Crystals that contain oxygen and their birefringence, minimum direct gap and refractive index

Calculations with r2SCAN+D3(BJ)-ATM in the unnamed plane-wave code provided the birefringence, minimum direct gap and refractive index for the 16 crystals that contain oxygen in the following table.

| crystal | birefringence, extraordinary less ordinary index | minimum direct gap (eV) | long-wavelength refractive index |
|---|---|---|---|
| Sr2HfSiO6 (Fm-3m) | 0.000 | 4.93 | 1.983 |
| KNbO3 (P4mm) | -0.203 | 2.90 | 2.264 |
| TiSnO4 (I4_1md) | 0.149 | 2.21 | 2.313 |
| SrO (rock salt) | 0.000 | 3.87 | 1.876 |
| ZnCO3 (R-3c) | -0.226 | 5.35 | 1.800 |
| Sr2NbGaO6 (Fm-3m) | 0.000 | 3.83 | 2.091 |
| CsKNb2O6 (R3m) | -0.150 | 3.20 | 2.158 |
| Li2O (antifluorite) | 0.000 | 6.35 | 1.653 |
| TiSiO4 (I-4m2) | 0.068 | 2.83 | 2.141 |
| CdH2O2 (P-3m1) | -0.154 | 2.67 | 1.798 |
| Ca2H3NO6 (P-62m) | -0.106 | 3.91 | 1.687 |
| BaTiO3 (R3m) | -0.098 | 3.17 | 2.309 |
| Hf2SiSnO8 (I-4m2) | 0.106 | 4.23 | 2.001 |
| TiZnO3 (R-3) | -0.226 | 3.51 | 2.307 |
| BaZrO3 (I4/mcm) | 0.002 | 3.76 | 2.118 |
| YScV2O8 (I-4) | -0.126 | 2.94 | 2.252 |

Where the refractive index is higher, the minimum direct gap is in most cases smaller. For TiZnO3 and CdH2O2, the tendency is reversed. Although TiZnO3 has the higher refractive index (2.307 against 1.798), its minimum direct gap of 3.51 eV is larger than that of CdH2O2, 2.67 eV. At 6.35 eV, the minimum direct gap of Li2O is the largest in the table, while TiSnO4 has the smallest, 2.21 eV. Taking only the 4 crystals that contain titanium, the mean minimum direct gap comes to 2.93 eV. The remaining crystals give 4.00 eV. A close match in refractive index does not mean a close match in minimum direct gap: ZnCO3 and CdH2O2 have 1.800 and 1.798, but 5.35 eV and 2.67 eV.

Whether every crystal listed here can actually be made is not something these calculations reveal, and some are known only on paper.